Calculated volume per atom and density of crystals of three elements

Calculations with PBE in VASP were carried out for 16 crystals of three elements. The table gives the resulting volume per atom and density. The column for mean atomic mass is computed from the formula of each crystal and is independent of the method used.

```
crystal	structure	volume per atom (Å³)	density (g/cm³)	mean atomic mass (u)
Sb2Te4O	P6/mmm	51.83	3.524	109.99
In2BiSb	P-4m2	38.37	6.063	140.09
La4LuF3	P6/mmm	28.33	5.771	98.45
Sn3Se2S	Cmcm	26.97	5.604	91.02
TaAu2Mo2	P6/mmm	25.32	10.060	153.36
YGa3Te	P4mm	24.96	5.664	85.13
AlGa2Sb3	P4mm	24.62	5.977	88.62
BaAg2As2	I4/mmm	24.11	6.927	100.58
K2HfSe3	P-3m1	24.08	5.673	82.27
CaMg6V	Amm2	23.83	2.063	29.61
La2Hf3O3	I4/mmm	22.00	8.126	107.66
Sn2TeO2	P-3m1	19.50	6.762	79.40
Zn2SnN2	Pmmm	19.24	4.790	55.50
CaGe4N	F-43m	18.80	5.073	57.43
Na2SrO2	P-3m1	15.65	3.514	33.12
NaTaO	Cmmm	14.55	8.368	73.31
```

As a rule, the crystals whose mean atomic mass is higher are also those whose volume per atom is larger. The tendency is not without exceptions. One departure from the trend concerns La2Hf3O3 and YGa3Te. With a mean atomic mass of 107.66 u, La2Hf3O3 lies above YGa3Te at 85.13 u, but its volume per atom, 22.00 Å³, is smaller than that of YGa3Te, 24.96 Å³. Dividing the table into the 3 crystals that contain antimony and the remainder gives mean volumes per atom of 38.27 Å³ and 22.10 Å³, respectively.